For 18 crystals of two elements, the table gives density, transverse speed of sound and bulk modulus. Everything in it was computed with MACE-MPA-0 in MACE 0.3.16.

```
crystal             density (g/cm³)  transverse speed of sound (km/s)  bulk modulus (GPa)
Ru3Mo (Cu3Au type)            11.45                               3.8              290.79
VPt3 (Cu3Au type)             17.48                               2.6              256.24
Ni3Ir (Pmm2)                  12.78                               2.8              241.51
CuIr (P3m1)                   15.77                               2.5              231.15
PtSi (Pnma)                   12.21                               2.3              192.98
Ni5Pd (P-3m1)                  9.37                               2.8              191.90
Ni5Cu (Cm)                     8.94                               2.9              180.33
Ta2Ni3 (P4/nmm)               12.92                               2.4              178.07
ScN (P6_3/mmc)                 3.66                               4.6              167.56
V7Cu (Im-3m)                   6.67                               2.7              165.41
TiCo (CsCl type)               6.68                               2.5              162.64
CoAg (P-3m1)                   9.39                               2.2              122.92
ThNi2 (P6/mmm)                10.55                               1.0              108.92
Si3Ge (P3m1)                   3.07                               4.0               81.44
RhPb (R-3m)                   12.73                               1.3               77.73
ZnP2 (Pna2_1)                  3.52                               3.0               74.56
Si3Sn (P3m1)                   3.52                               3.0               69.80
CoCl2 (I-42d)                  2.51                               1.3                6.88
```

Crystals with a higher density mostly have a higher bulk modulus as well, though not in every case. RhPb and Ni5Cu go against it. The density of RhPb is higher than that of Ni5Cu (12.73 g/cm³ and 8.94 g/cm³), but the bulk modulus of RhPb is lower: 77.73 GPa compared with 180.33 GPa. Ni3Ir and RhPb are practically tied on density (12.78 g/cm³ vs. 12.73 g/cm³), while the bulk modulus differs clearly (241.51 GPa vs. 77.73 GPa).